For 10 crystals of space group P3m1, the minimum direct gaps were calculated with r2SCAN+rVV10 in VASP 6.6.1. The values are given below. Geometries: relaxed earlier with r2SCAN. The mean atomic mass requires no calculation beyond the formula.

\begin{tabular}{lrr}
\hline
crystal & minimum direct gap (eV) & mean atomic mass (u) \\
\hline
GaIn5N6 & 0.15 & 61 \\
Cd2TeSe & 0.61 & 108 \\
Cd4Te3Se & 0.77 & 114 \\
MgZn2CdO4 & 0.95 & 41 \\
ZnCd7Se8 & 1.04 & 93 \\
CaZn2CdO4 & 1.16 & 43 \\
TiZnN2 & 1.64 & 35 \\
CaTiN2 & 2.36 & 29 \\
ScAl3N4 & 3.36 & 23 \\
ZrSi3O8 & 4.85 & 25 \\
\hline
\end{tabular}

A tendency is seen for the minimum direct gap to be smaller in crystals whose mean atomic mass is higher. Against the tendency, the minimum direct gap of Cd4Te3Se is larger than that of GaIn5N6 (0.77 eV against 0.15 eV), although Cd4Te3Se has the higher mean atomic mass (114 u against 61 u). Averaged over the 5 crystals that contain cadmium, the minimum direct gap is 0.91 eV. Over the remaining crystals it is 2.47 eV.